## Crystals of three elements and their mean nearest-neighbour distance and density

Calculations with VASP 6.6.1 at the PBE+D4+U level have now been completed for 9 crystals of three elements, and the table gives their mean nearest-neighbour distance and density. The column of mean atomic masses follows from each formula and needs no calculation.

```
crystal	structure	mean nearest-neighbour distance (Å)	density (g/cm³)	mean atomic mass (u)
Mg3SeS2	I-4m2	2.465	2.54	36.0
BaSrSi4	P-3m1	2.679	3.92	56.2
Zn3SeS2	I-4m2	2.323	4.78	56.5
BaEuSi4	P-3m1	2.655	4.83	66.9
Cd3SeS2	I-4m2	2.560	5.06	80.1
InBiO2	P4mm	2.274	8.19	88.9
AgBiO2	P4mm	2.292	9.64	87.2
HgBiO2	P4mm	2.292	10.26	110.4
AuBiO2	P4mm	2.311	11.81	109.5
```

The largest mean nearest-neighbour distance in the table belongs to BaSrSi4, at 2.679 Å, and the smallest to InBiO2, at 2.274 Å. With some exceptions, the crystals whose mean nearest-neighbour distance is larger show a lower mean atomic mass. Against this trend, BaEuSi4 has a larger mean nearest-neighbour distance than Mg3SeS2 (2.655 Å and 2.465 Å), but its mean atomic mass of 66.9 u is higher than the 36.0 u of Mg3SeS2. With almost equal mean nearest-neighbour distances, 2.323 Å for Zn3SeS2 and 2.311 Å for AuBiO2, the two still differ in mean atomic mass: 56.5 u against 109.5 u.